# Calculated electron affinity, mean nearest-neighbour distance and band gap for films that contain barium

The table below lists the electron affinity, mean nearest-neighbour distance and band gap of 7 films that contain barium, calculated with PBEsol in VASP 6.6.1.

```
crystal	crystal structure	film	electron affinity (eV)	mean nearest-neighbour distance (Å)	band gap (eV)
BaCdSbF(100)	P4/nmm	9.1 Å	2.4	2.6816	0.8
RbBa2PCl2(11-20)	P-6m2	4.5 Å	1.9	3.0367	1.2
Ba3In2O6(101)	I4/mmm	4.1 Å	3.3	2.2268	1.2
BaSnO2(010)	P2_1/c	10.9 Å	1.5	2.2033	1.9
BaO(001)	rock salt	11.2 Å	1.0	2.5826	2.1
Ba2ZnO3(001)	C2/c	18.7 Å	1.7	2.1703	2.5
BaTeO3(001)	P2_1/m	6.8 Å	1.5	2.0547	3.7
```

A larger band gap mostly went together with a smaller mean nearest-neighbour distance. The trend did not hold for RbBa2PCl2(11-20) compared with BaCdSbF(100). Although RbBa2PCl2(11-20) had the larger band gap (1.2 eV versus 0.8 eV), its mean nearest-neighbour distance (3.0367 Å) was larger than that of BaCdSbF(100) (2.6816 Å). The upper end of the mean nearest-neighbour distance range was 3.0367 Å, for RbBa2PCl2(11-20). The lower end was 2.0547 Å, for BaTeO3(001).